This memo reports distance to the site's neighbours, density of states near the Fermi level and maximum atomic spin moment for 6 point defects in crystals that contain iron. All values come from LDA calculations in Quantum ESPRESSO 7.5.

```
crystal,crystal structure,defect,mean distance to neighbours (Å),DOS within 0.4 eV of the Fermi level (states/eV per atom),max. spin moment of an atom (μB)
Fe2B,I4/mcm,25% Ga,2.2637,0.924,1.70
Fe2CoNiB4,Pm,25% Al,2.3363,0.650,0.78
Fe3CoNi2,P3m1,25% Pt,2.6244,0.955,2.62
InFeO3,P6_3/mmc,16.7% Cl,2.6599,0.581,3.24
TaFeS4,P-6m2,25% Br,2.6051,0.373,1.06
FeS,–,"25% Li, sheet",2.2419,0.691,0.86
```

- Crystals with a larger maximum atomic spin moment mostly have a larger distance to the site's neighbours as well.
- The trend fails for Fe2B with 25% Ga against Fe2CoNiB4 with 25% Al: Fe2B with 25% Ga leads in maximum atomic spin moment (1.70 μB against 0.78 μB), but its distance to the site's neighbours is smaller (2.2637 Å against 2.3363 Å).
- InFeO3 with 16.7% Cl tops the table in distance to the site's neighbours with 2.6599 Å. FeS with 25% Li sits at the bottom with 2.2419 Å.